Calculated effective electron mass and band gap for crystals that contain indium

For this table I ran VASP with PBEsol on 10 crystals that contain indium and took their effective electron mass and band gap from the output.

```
crystal        structure  electron mass (mₑ)  band gap (eV)
AlInC3N6             R3c                0.94           2.35
MgGa2In2CdO8          Cm                0.20           1.33
Sc4AlIn3N8            Pm                0.42           1.09
InTlTeS4             I-4                0.35           0.99
Sc3Al2InN6          Pmm2                0.41           0.94
Y2Sc2InN5             P1                0.34           0.70
AlGa3In4As4P4         P1                0.05           0.53
In6AsP5            P-4m2                0.03           0.38
Al2GaIn5Sb2P6       Fmm2                0.06           0.34
LiIn3As2Se2        P-4m2                0.04           0.30
```

Of all the crystals here, AlInC3N6 has the largest effective electron mass, 0.94 mₑ, and In6AsP5 the smallest effective electron mass, 0.03 mₑ. Where the band gap is larger, the effective electron mass is mostly larger as well. MgGa2In2CdO8 and Sc3Al2InN6 don't fit the trend. Although MgGa2In2CdO8 has the larger band gap (1.33 eV versus 0.94 eV), its effective electron mass is smaller: 0.20 mₑ against 0.41 mₑ. The 4 crystals that contain nitrogen have a mean effective electron mass of 0.53 mₑ. For the others it is 0.12 mₑ.